### Elastic constant C13, elastic constant C33, volume per atom and maximum zone-centre phonon frequency without LO shift of crystals of space group R-3m

Let me start with what is in the table: 10 crystals of space group R-3m and their elastic constant C13, elastic constant C33, volume per atom and maximum zone-centre phonon frequency without LO shift, each value from a MACE calculation with MACE-MPA-0.

```
crystal     C13 (GPa)  C33 (GPa)  volume per atom (Å³)  max. phonon at Γ, no LO shift (cm⁻¹)
Mg4CdTe4Se         29       79.4                  26.0                                   256
BeSnSe2            46      116.9                  20.4                                   244
Zn4CdNiAu2         71      138.4                  15.6                                   175
ZrCuN2             97      214.1                  11.0                                   491
Hf2Al3Pd           85      220.3                  17.2                                   406
Y4InN5             78      305.1                  14.5                                   536
Mg3Zn2O5           86      309.6                   9.9                                   565
Y2ScGaN4           89      354.5                  12.6                                   575
ErNbC2            149      385.7                  13.1                                   564
Zr5C2N3           154      454.7                  12.5                                   543
```

There's a trend here: go to a higher elastic constant C33 and the maximum zone-centre phonon frequency without LO shift tends to be higher too. Take Zn4CdNiAu2 and Mg4CdTe4Se, though. The elastic constant C33 of Zn4CdNiAu2 is higher, 138.4 GPa to 79.4 GPa, but its maximum zone-centre phonon frequency without LO shift, at 175 cm⁻¹, is lower than the 256 cm⁻¹ of Mg4CdTe4Se. If we look down the maximum zone-centre phonon frequency without LO shift column, Y2ScGaN4 has the highest maximum zone-centre phonon frequency without LO shift, 575 cm⁻¹, while Zn4CdNiAu2 has the lowest maximum zone-centre phonon frequency without LO shift, 175 cm⁻¹.